For each of 9 crystals that contain oxygen, the file records the minimum direct gap and formation energy as calculated with PBE+rVV10L using VASP.

| crystal | minimum direct gap (eV) | formation energy (eV/atom) |
|---|---|---|
| ZrHfO4 (P-4m2) | 4.3 | -3.552 |
| Sr2ZrTiO6 (P4mm) | 2.3 | -3.271 |
| Zr3GeO8 (C2/m) | 2.2 | -2.984 |
| TiSiO4 (F-43m) | 4.2 | -2.916 |
| LiNbO3 (R-3c) | 2.4 | -2.514 |
| Sr2TiPbO6 (P4mm) | 1.3 | -2.446 |
| PbTiO3 (cubic perovskite) | 1.6 | -2.397 |
| GeSn3O8 (C2/m) | 0.7 | -1.714 |
| LiBiO3 (R-3c) | 0.6 | -1.264 |

As a rule, though not without exception, a larger minimum direct gap is accompanied by a lower formation energy in this set. TiSiO4 and Sr2ZrTiO6 go against this tendency. The minimum direct gap of TiSiO4 is larger (4.2 eV compared with 2.3 eV), but its formation energy, at -2.916 eV/atom, is higher than the -3.271 eV/atom of Sr2ZrTiO6. ZrHfO4 has the largest minimum direct gap of all entries, at 4.3 eV. At the other end is LiBiO3, with 0.6 eV.